Minimum direct gaps computed for crystals of space group I-4m2

The table listed the minimum direct gaps of 9 crystals of space group I-4m2, calculated with r2SCAN in GPAW 26.7.0. The mean atomic mass was not a calculated result. It followed directly from the chemical formula.

| crystal | mean atomic mass (u) | minimum direct gap (eV) |
|---|---|---|
| Pb4TeSeS2 | 137.44 | 0.38 |
| Al2InP2N | 40.79 | 0.69 |
| Y2GeTe4 | 108.69 | 0.81 |
| Al2InSbP2 | 58.75 | 1.35 |
| AlGa2As3 | 65.20 | 1.39 |
| AlGa2P3 | 43.23 | 2.12 |
| MgScS2I | 52.06 | 2.52 |
| AlGa2N3 | 34.74 | 2.91 |
| TiSnO4 | 38.43 | 3.14 |

The largest minimum direct gap was calculated for TiSnO4, at 3.14 eV, and the smallest minimum direct gap for Pb4TeSeS2, at 0.38 eV. A higher mean atomic mass mostly went together with a smaller minimum direct gap. Compared with Al2InP2N, AlGa2As3 had a higher mean atomic mass, 65.20 u against 40.79 u, but a larger minimum direct gap, 1.39 eV against 0.69 eV, contrary to the tendency. Where a single element was replaced by the one below it in its group, the minimum direct gap decreased each time (AlGa2N3 2.91 eV, AlGa2P3 2.12 eV, AlGa2As3 1.39 eV).